This table covers 11 crystals of space group I-42d. It shows basal-plane lattice thermal conductivity at 300 K and shear modulus. Each value is a PET-OMat-S result from UPET 0.3.1.

```
crystal,basal-plane lattice thermal conductivity at 300 K (W/(m K)),shear modulus (GPa)
InBN2,20.3,117
AlGaBi2,13.1,21
MgGeN2,52.2,81
ZnGeN2,44.9,95
InCuSe2,5.6,20
CdPbP2,12.6,21
MgHgTe2,1.1,12
Al2CO,28.9,82
CuInS2,7.2,25
ScInN2,32.7,45
MgHgS2,1.2,18
```

Crystals with a higher shear modulus mostly have a higher basal-plane lattice thermal conductivity at 300 K as well. The trend is not strict. InBN2 goes against this. Its shear modulus is higher than that of MgGeN2, 117 GPa against 81 GPa. Yet its basal-plane lattice thermal conductivity at 300 K is lower: 20.3 W/(m K) against 52.2 W/(m K). Shear modulus spans from 12 GPa for MgHgTe2 to 117 GPa for InBN2. So InBN2 has the highest shear modulus and MgHgTe2 the lowest shear modulus.